Calculated distance to the site's neighbours, change in volume per atom, substitution energy and density of states near the Fermi level for tantalum-doped crystals that contain iridium

I ran PBEsol calculations in the unnamed code for 7 tantalum-doped crystals that contain iridium, and the table gives their distance to the site's neighbours, change in volume per atom, substitution energy and density of states near the Fermi level.

| crystal | crystal structure | defect | mean distance to neighbours (Å) | change in volume (%) | substitution energy (eV) | DOS within 0.4 eV of the Fermi level (states/eV per atom) |
|---|---|---|---|---|---|---|
| CaIrO3 | Cmcm | Ta-doped, cell of 30 atoms | 1.995 | 0.93 | -6.8 | 0.37 |
| IrO2 | P4_2/mnm | Ta-doped, cell of 24 atoms | 1.978 | 1.82 | -5.7 | 0.40 |
| TiIr3 | Cu3Au type | Ta-doped, cell of 32 atoms | 2.727 | 0.53 | 0.1 | 0.68 |
| Nb3Ir | Pm-3n | Ta-doped, cell of 32 atoms | 2.969 | 0.01 | -0.1 | 0.76 |
| NbIr | P4/mmm | Ta-doped, cell of 32 atoms | 2.809 | 0.03 | -0.1 | 0.83 |
| Ir | fcc | Ta-doped, cell of 27 atoms | 2.697 | 0.69 | -2.4 | 0.86 |
| VIr | P4/mmm | Ta-doped, cell of 32 atoms | 2.741 | 1.12 | -0.2 | 1.03 |

Crystals with a larger distance to the site's neighbours mostly have a smaller change in volume per atom. The tendency does not hold for Ta-doped VIr and Ta-doped Ir. With 2.741 Å against 2.697 Å, Ta-doped VIr has the larger distance to the site's neighbours, but its change in volume per atom, 1.12 %, is larger than that of Ta-doped Ir, 0.69 %. All defects here are neutral. Their energies refer to atoms exchanged with the pure elements.